Mean nearest-neighbour distance, formation energy, band gap and effective electron mass across crystals of space group Pm that contain sulfur

Below are 11 crystals of space group Pm that contain sulfur. For each one, the table gives mean nearest-neighbour distance, formation energy, band gap and effective electron mass. The values come from r2SCAN calculations in VASP.

| crystal | mean nearest-neighbour distance (Å) | formation energy (eV/atom) | band gap (eV) | electron mass (mₑ) |
|---|---|---|---|---|
| Sn4Te2SeS | 2.77 | −0.32 | 0.78 | 0.18 |
| ZnCd3TeSe2S | 2.53 | −0.72 | 0.86 | 0.11 |
| LiAuH2S2 | 1.70 | −0.39 | 1.07 | 0.29 |
| NaAuH2S2 | 1.75 | −0.39 | 1.45 | 0.27 |
| KAuH2S2 | 1.78 | −0.43 | 1.49 | 0.26 |
| RbAuH2S2 | 1.81 | −0.43 | 1.49 | 0.26 |
| ZnCd3SeS3 | 2.46 | −0.82 | 1.64 | 0.15 |
| ZnCd3S4 | 2.44 | −0.83 | 1.74 | 0.17 |
| Zn5HgS6 | 2.35 | −0.84 | 1.78 | 0.18 |
| NaAgH2S2 | 1.78 | −0.47 | 2.09 | 0.31 |
| Zn4SeS3 | 2.34 | −0.94 | 2.40 | 0.18 |

Compare formation energy and band gap. In most cases, the crystal with the higher formation energy has the smaller band gap. Compare KAuH2S2 with ZnCd3TeSe2S. KAuH2S2 has the higher formation energy: −0.43 eV/atom against −0.72 eV/atom. Its band gap is larger, though: 1.49 eV against 0.86 eV. The formation energy ranges from −0.94 eV/atom for Zn4SeS3 to −0.32 eV/atom for Sn4Te2SeS.